Using Quantum ESPRESSO 7.5 with PBEsol, the formation energy and volume per atom were calculated for 18 crystals that contain titanium. The table below shows what came out. The mean atomic mass is not a result of the calculations. It follows directly from the chemical formula.

| crystal | formation energy (eV/atom) | mean atomic mass (u) | volume per atom (Å³) |
|---|---|---|---|
| Ti2C (R-3m) | -0.713 | 36 | 12.8 |
| Hf2Ti2NbC5 (Imm2) | -0.893 | 61 | 11.1 |
| TiMoCN (Pm) | -0.893 | 42 | 9.8 |
| TiPd (Pmma) | -0.574 | 77 | 15.1 |
| ZrTi2Pb3O9 (Pmm2) | -2.444 | 64 | 13.3 |
| HfTiN2 (C2/m) | -1.931 | 64 | 10.4 |
| Ti3Ni3Si2Ge (P-6) | -0.821 | 50 | 13.0 |
| Ti2AlGaO6 (R3) | -2.637 | 29 | 9.8 |
| ZrTi2N3 (C2/m) | -1.924 | 38 | 10.2 |
| Ti3WO8 (C222) | -2.799 | 38 | 11.6 |
| Ti4GaSn (P-3m1) | -0.415 | 63 | 16.7 |
| HfTi2N3 (C2/m) | -1.947 | 53 | 10.1 |
| ZrTi7Si8 (Amm2) | -0.610 | 41 | 14.7 |
| HfTi (C2/m) | 0.038 | 113 | 19.2 |
| Ti3CoSi8 (Pm-3m) | -0.190 | 36 | 16.1 |
| ZrHfTi2O8 (P2) | -3.337 | 41 | 12.7 |
| Ti3W3Si4 (Amm2) | -0.580 | 81 | 14.3 |
| Zr2HfTiS8 (Pmm2) | -1.247 | 55 | 18.8 |

The volume per atom and the formation energy tend to go together here. In most cases, a crystal whose volume per atom is larger also has a formation energy that is higher, although there can be exceptions. We can see an exception when we compare ZrHfTi2O8 with TiMoCN. ZrHfTi2O8 has the larger volume per atom (12.7 Å³ against 9.8 Å³), and yet its formation energy of -3.337 eV/atom is lower than the -0.893 eV/atom of TiMoCN. On average, the volume per atom is 10.1 Å³ for the 4 crystals that contain nitrogen and 14.2 Å³ for all the others. Looking only at the volume per atom, we could hardly tell Ti2C (12.8 Å³) from ZrHfTi2O8 (12.7 Å³). Their formation energy, however, is clearly different, with -0.713 eV/atom for Ti2C and -3.337 eV/atom for ZrHfTi2O8.

Calculations of this kind do not tell us whether all of these crystals can actually be made. Some of them exist only on paper.